Calculations with PBEsol in the unnamed plane-wave code provide the shear modulus and density of 16 crystals that contain carbon, which are given in the table below.

| crystal | structure | shear modulus (GPa) | density (g/cm³) |
|---|---|---|---|
| Si4SnC5 | P3m1 | 151.04 | 4.2 |
| SnC7 | P-43m | 204.40 | 5.3 |
| Ti3CN2 | P-3m1 | 206.22 | 5.4 |
| TiVC | P4/nmm | 123.94 | 5.4 |
| ScGa3C3 | P6_3/mmc | 127.10 | 5.8 |
| TaSi3C4 | P3m1 | 117.87 | 5.8 |
| ScIn3C3 | P6_3/mmc | 73.79 | 6.7 |
| TiIn3C3 | P6_3/mmc | 36.94 | 6.8 |
| YIn3C3 | P6_3/mmc | 81.33 | 7.0 |
| Zr3CN2 | P-3m1 | 169.15 | 7.2 |
| TiNb2CN2 | Amm2 | 168.55 | 7.2 |
| LuIn3C3 | P6_3/mmc | 80.43 | 8.4 |
| ZrMo3CN3 | P3m1 | 222.59 | 8.6 |
| NbMo3CN3 | P3m1 | 252.09 | 8.9 |
| ScTl3C3 | P6_3/mmc | 43.34 | 9.9 |
| Nb2WCN2 | Amm2 | 243.25 | 10.7 |

Knowing the shear modulus of a crystal in this table does not allow a reliable estimate of its density. Averaged over the 6 crystals that contain nitrogen, the shear modulus is 210.31 GPa. For the remaining crystals the mean is 104.02 GPa. The shear modulus decreases at every step of the series ScGa3C3 127.10 GPa, ScIn3C3 73.79 GPa, ScTl3C3 43.34 GPa, in which one element is replaced by the next one down its group. NbMo3CN3 shows the highest shear modulus in the table (252.09 GPa), while the lowest belongs to TiIn3C3 (36.94 GPa).